Minimum direct gap and effective electron mass of crystals that contain magnesium

For 10 crystals that contain magnesium, the minimum direct gap and effective electron mass were calculated with HSE06 using VASP 6.6.1, and the results are collected in the table below. The crystal structures had been relaxed with r2SCAN before these calculations were carried out. The mean atomic mass needs no calculation, since it follows from the formula alone.

| crystal | structure | minimum direct gap (eV) | mean atomic mass (u) | electron mass (mₑ) |
|---|---|---|---|---|
| Mg3Hg2Se5 | I-4m2 | 1.435 | 86.90 | 0.153 |
| Mg3Hg2Te5 | I-4m2 | 1.404 | 111.21 | 0.133 |
| CaMgC2O6 | R-3 | 7.683 | 18.44 | 1.641 |
| MgGaInO4 | Imma | 3.913 | 38.98 | 0.290 |
| SrMgTe2 | R-3m | 2.783 | 91.78 | 0.321 |
| MgCu2GeTe4 | I-4 | 0.819 | 91.80 | 0.227 |
| MgZn2SeS2 | P3m1 | 2.849 | 49.69 | 0.194 |
| Mg2ZrTiO6 | P4/mmm | 2.410 | 28.37 | 0.324 |
| Mg3Hg2S5 | I-4m2 | 1.966 | 63.44 | 0.237 |
| Mg2TaN3 | C2/m | 2.515 | 45.26 | 0.389 |

The largest effective electron mass here is that of CaMgC2O6, 1.641 mₑ, and the smallest is found for Mg3Hg2Te5, 0.133 mₑ. As the mean atomic mass becomes higher, the effective electron mass mostly becomes smaller, with some exceptions. SrMgTe2 and MgZn2SeS2 go against this tendency. The mean atomic mass is higher for SrMgTe2 (91.78 u) than for MgZn2SeS2 (49.69 u), whereas the effective electron mass of SrMgTe2, 0.321 mₑ, is larger than that of MgZn2SeS2, 0.194 mₑ.

Not all of these crystals are necessarily obtainable in practice. Some exist only on paper, and calculations like these cannot settle the question.